# Progress table: band gaps of crystals of space group P6_3mc

The table below lists the band gaps I have calculated so far for 8 crystals of space group P6_3mc, using PBEsol in CP2K. For the structures I used geometries previously relaxed with r2SCAN. The mean atomic mass column is taken from the formulas and not from any of the runs.

```
crystal  band gap (eV)  mean atomic mass (u)
SiGeO4             4.3                  27.5
SiC                2.1                  20.0
GeSnO4             2.0                  42.6
LaTeF              1.4                  95.2
ZnSe               1.1                  72.2
ZnTe               1.0                  96.5
NbNiGe             0.0                  74.7
ZrNiGe             0.0                  74.2
```

I see a general tendency for a higher mean atomic mass to go with a smaller band gap. The trend fails for LaTeF and ZrNiGe. LaTeF leads in mean atomic mass, 95.2 u to 74.2 u, and yet its band gap of 1.4 eV is larger than the 0.0 eV of ZrNiGe.

I expect these band gaps to be on the low side, since PBEsol usually gives band gaps smaller than measured.